Computed work function and surface energy for a set of films that contain tantalum

Listed below are 11 films that contain tantalum together with their work function and surface energy. Each value comes from a calculation with r2SCAN in VASP.

| crystal | crystal structure | film | work function (eV) | surface energy (J/m²) |
|---|---|---|---|---|
| TaAs2(100) | C2/m | 4.1 Å | 5.22 | 1.13 |
| HfTa2C3(010) | Immm | 9.0 Å | 3.32 | 1.66 |
| TaPd8(100) | I4/mmm | 4.1 Å | 4.62 | 1.94 |
| TaFeSb(110) | half-Heusler | 4.2 Å | 4.16 | 2.11 |
| Hf2Ta3(001) | C2/m | 14.5 Å | 3.35 | 2.26 |
| Hf2TaSi2(100) | P4/mbm | 13.6 Å | 3.98 | 2.81 |
| Ta6Nb(11-20) | R-3 | 12.3 Å | 4.19 | 2.84 |
| TaNbP2(010) | Imm2 | 10.0 Å | 4.75 | 2.84 |
| TaWMo(010) | Amm2 | 6.8 Å | 4.80 | 3.23 |
| HfTa2NbC4(010) | C2/m | 6.3 Å | 3.91 | 3.49 |
| HfTaC2(11-20) | R-3m | 4.8 Å | 3.86 | 3.86 |

At the upper end of the surface energy values is HfTaC2(11-20), with 3.86 J/m². At the lower end is TaAs2(100), with 1.13 J/m². In this table, the surface energy and the work function show no clear relation to each other.